Computed lattice parameter a and bulk modulus for crystals with the Heusler structure

We calculated the lattice parameter a and bulk modulus of 9 crystals with the Heusler structure with PBE in Quantum ESPRESSO, and the results are listed below.

| crystal | a (Å) | bulk modulus (GPa) |
|---|---|---|
| MgCdAg2 | 6.711 | 71.7 |
| Sc2CuAg | 6.702 | 86.0 |
| LiIn2Rh | 6.518 | 90.9 |
| LiIn2Ru | 6.516 | 94.5 |
| ZrCu2Au | 6.297 | 147.5 |
| Al2NiW | 6.063 | 162.5 |
| TiTaRu2 | 6.260 | 234.5 |
| Ta2VOs | 6.332 | 247.9 |
| Ta2OsW | 6.417 | 273.0 |

The lattice parameter a ranges from 6.063 Å for Al2NiW up to 6.711 Å for MgCdAg2. A higher bulk modulus mostly goes with a smaller lattice parameter a in this table, although the trend is not strict. Ta2OsW goes against this: its bulk modulus is higher than that of Al2NiW (273.0 GPa against 162.5 GPa), yet its lattice parameter a is larger (6.417 Å against 6.063 Å).